# Energy above the bulk and layer spacing of sheets that contain zinc

For 10 sheets that contain zinc I computed the energy above the bulk and layer spacing with PET-MAD-S 1.6+D3(BJ) in UPET 0.3.1, and the results are collected in the table below.

```
crystal        form  energy above the bulk (J/m²)  layer spacing (Å)
ZnBi2Se4   2 layers                          0.38              12.76
ZnIn2S4    2 layers                          0.60              12.32
ZnPbTeSe   2 layers                          0.28               8.14
ZnPbSe2    2 layers                          0.29               8.11
Zn2PBr     2 layers                          0.32               6.83
MgZnBr4    2 layers                          0.24               6.27
ZnGeBr6    5 layers                          0.22               6.15
ZnAl2P2I2  2 layers                          0.30               6.07
MgZnCl4    2 layers                          0.24               5.84
ZnH2O2     4 layers                          0.62               4.57
```

ZnH2O2 has the highest energy above the bulk in the table at 0.62 J/m², while ZnGeBr6 has the lowest at 0.22 J/m². In this table the energy above the bulk and the layer spacing show no clear relation to each other. The mean energy above the bulk is 0.26 J/m² over the 3 crystals that contain bromine and 0.39 J/m² over the others.